Values of volume per atom, Debye temperature and Poisson's ratio were calculated for 8 crystals that contain aluminium using PET-OMat-S in UPET and are tabulated here.

| crystal | structure | volume per atom (Å³) | elastic Debye temperature (K) | Poisson's ratio |
|---|---|---|---|---|
| AlGaIn2Se3S3 | P1 | 22.4 | 239.14 | 0.358 |
| ScAlGa4In2As8 | Pm | 25.9 | 260.18 | 0.299 |
| Sc3Al3Ga3In2BN12 | P3 | 12.2 | 576.64 | 0.295 |
| AlInAs2 | Pmn2_1 | 26.3 | 290.22 | 0.267 |
| Al6Sb3As2P | Pm | 26.2 | 331.43 | 0.262 |
| Al4GaInAs6 | C222 | 24.5 | 335.13 | 0.256 |
| AlGa2As3 | R3 | 23.7 | 335.03 | 0.240 |
| BeAl2SiP4 | I-42m | 18.9 | 606.37 | 0.227 |

Crystals with a higher Poisson's ratio tend to have a lower Debye temperature, though not without exception. One exception is Sc3Al3Ga3In2BN12 compared with Al6Sb3As2P. Its Poisson's ratio of 0.295 exceeds the 0.262 of Al6Sb3As2P, while its Debye temperature of 576.64 K is higher than the 331.43 K of Al6Sb3As2P. The Poisson's ratio is almost equal for ScAlGa4In2As8 and Sc3Al3Ga3In2BN12, at 0.299 and 0.295. Their Debye temperature differs clearly, with 260.18 K against 576.64 K.